**Minimum optical phonon frequency, shear modulus and maximum zone-centre phonon frequency without LO shift for crystals of space group Amm2: calculated values**

Below, the minimum optical phonon frequency, shear modulus and maximum zone-centre phonon frequency without LO shift are listed for 11 crystals of space group Amm2. These values were obtained from calculations with PET-OMat-S in UPET 0.3.1.

```
crystal      min. optical phonon at Γ (cm⁻¹)  shear modulus (GPa)  max. phonon at Γ, no LO shift (cm⁻¹)
Co9Rh                                 130.82                 88.9                                   260
Ti3Ta2VN6                             121.08                141.9                                   694
Zr2Ru3MoSi3                           107.20                 90.7                                   413
Al3NiPtMo                             104.74                 73.2                                   377
ZrNbZn2                                97.38                 37.8                                   248
TaRe2WP4                               77.53                111.5                                   437
TaMnFe                                 69.38                 80.0                                   331
Al5Ag3                                 64.78                 24.8                                   300
Pd5PtSi2Ge                             54.83                 44.8                                   375
Co2Pt4Ge3                              50.11                 43.7                                   259
In4Sb3P                                15.93                 18.9                                   261
```

A tendency can be seen for the shear modulus to be higher where the maximum zone-centre phonon frequency without LO shift is higher. Against this tendency, Pd5PtSi2Ge has a higher maximum zone-centre phonon frequency without LO shift than Co9Rh (375 cm⁻¹ against 260 cm⁻¹) and still a lower shear modulus (44.8 GPa against 88.9 GPa). Co9Rh and In4Sb3P have nearly the same maximum zone-centre phonon frequency without LO shift (260 cm⁻¹ and 261 cm⁻¹), but clearly different shear moduli: 88.9 GPa and 18.9 GPa.